Using SIESTA with WC, minimum direct gap and ionisation energy were calculated for 8 films with (001) faces. The table gives the results. Structures used here were first relaxed at the PBE level.

| crystal | crystal structure | film | minimum direct gap (eV) | ionisation energy (eV) |
|---|---|---|---|---|
| TiO2(001) | Pnma | 18.1 Å | 2.61 | 6.266 |
| Na4SnS4(001) | P-42_1c | 10.5 Å | 2.08 | 5.720 |
| K2Au2GeSe4(001) | Fddd | 11.8 Å | 1.62 | 4.743 |
| ZnSnO3(001) | C2/m | 22.9 Å | 1.54 | 7.573 |
| Mg2ZnO3(001) | Immm | 9.1 Å | 1.46 | 4.208 |
| In2WO6(001) | P4_2/mnm | 14.5 Å | 1.10 | 4.636 |
| SrCuO2(001) | Cmcm | 4.0 Å | 0.46 | 4.010 |
| YN(001) | rock salt | 7.4 Å | 0.25 | 2.916 |

- Between YN(001) (2.916 eV) and ZnSnO3(001) (7.573 eV) lies the whole spread of ionisation energy in this table.
- Broadly, where the minimum direct gap is larger, the ionisation energy is higher too.
- Compare Na4SnS4(001) with ZnSnO3(001). The minimum direct gap of Na4SnS4(001) is 2.08 eV, that of ZnSnO3(001) 1.54 eV, and yet the ionisation energy of Na4SnS4(001) (5.720 eV) is lower than that of ZnSnO3(001) (7.573 eV).